**Calculated minimum direct gaps for crystals that contain selenium**

For 8 crystals that contain selenium we have calculated the minimum direct gaps with G0W0@PBE, and the runs were done in ABINIT. The results are tabulated below. The crystal structures had been relaxed beforehand with PBE+D3(BJ). Mean atomic masses are worked out from the formulae alone and are not part of the computed results.

```json
[
  {"crystal": "CdSe", "structure": "P3_221", "mean atomic mass (u)": 95.7, "minimum direct gap (eV)": 1.13},
  {"crystal": "Mo2TeSe3", "structure": "P3m1", "mean atomic mass (u)": 92.7, "minimum direct gap (eV)": 1.48},
  {"crystal": "SnSe2", "structure": "P6_3mc", "mean atomic mass (u)": 92.2, "minimum direct gap (eV)": 0.98},
  {"crystal": "MoSe2", "structure": "P6_3/mmc", "mean atomic mass (u)": 84.6, "minimum direct gap (eV)": 1.86},
  {"crystal": "PtSnSeS3", "structure": "P3m1", "mean atomic mass (u)": 81.5, "minimum direct gap (eV)": 1.98},
  {"crystal": "Mo2Se3S", "structure": "P3m1", "mean atomic mass (u)": 76.8, "minimum direct gap (eV)": 1.60},
  {"crystal": "SnSeS", "structure": "P-3m1", "mean atomic mass (u)": 76.6, "minimum direct gap (eV)": 1.71},
  {"crystal": "ZrHfSeS3", "structure": "P3m1", "mean atomic mass (u)": 74.1, "minimum direct gap (eV)": 1.98}
]
```

Taking only the 4 crystals that contain sulfur gives a mean minimum direct gap of 1.82 eV. The rest of the table gives 1.36 eV. Where the minimum direct gap is larger, the mean atomic mass is mostly lower, though not in every case. It does not hold for MoSe2 against Mo2Se3S: minimum direct gap 1.86 eV against 1.60 eV, but mean atomic mass 84.6 u against 76.8 u, so the mean atomic mass of MoSe2 is higher. The same happens with PtSnSeS3 and SnSeS. With 1.98 eV for PtSnSeS3 against 1.71 eV for SnSeS, PtSnSeS3 has the larger minimum direct gap, and still its mean atomic mass (81.5 u) is higher than that of SnSeS (76.6 u).